**Indium vacancies compared by outward shift of the neighbours and maximum shift of a host atom**

Here are 9 indium vacancies. Their outward shift of the neighbours and maximum shift of a host atom were calculated with PBEsol in Quantum ESPRESSO.

| crystal | crystal structure | defect | mean outward shift of neighbours (Å) | max. shift of a host atom (Å) |
|---|---|---|---|---|
| Ga3In3As5P | Pmm2 | In vacancy (next to 2 As and 2 P), cell of 23 atoms | -0.385 | 0.58 |
| In3AsP2 | P3m1 | In vacancy (next to 1 As and 3 P), cell of 23 atoms | -0.284 | 0.51 |
| GaIn4As3P2 | R3m | In vacancy (site 4 of 4), cell of 29 atoms | -0.289 | 0.50 |
| GaIn4As5 | R3m | In vacancy (site 2 of 4), cell of 29 atoms | -0.412 | 0.48 |
| InAlN2 | P3m1 | In vacancy (site 3 of 3), cell of 35 atoms | 0.088 | 0.24 |
| Ga2InN3 | P3m1 | In vacancy (site 2 of 2), cell of 35 atoms | 0.048 | 0.19 |
| AlGaInN3 | Imm2 | In vacancy, cell of 29 atoms | 0.086 | 0.12 |
| TiInF4 | P-43m | In vacancy, cell of 23 atoms | 0.097 | 0.10 |
| Nb3In | Pm-3n | In vacancy, cell of 31 atoms | -0.068 | 0.07 |

The In vacancy in TiInF4 tops the table in outward shift of the neighbours with 0.097 Å, while the In vacancy in GaIn4As5 sits at the bottom with -0.412 Å. Where the outward shift of the neighbours is larger, the maximum shift of a host atom is mostly smaller. The In vacancy in InAlN2 and the In vacancy in Nb3In go against this: the In vacancy in InAlN2 has the larger outward shift of the neighbours (0.088 Å vs -0.068 Å), yet its maximum shift of a host atom is larger (0.24 Å vs 0.07 Å).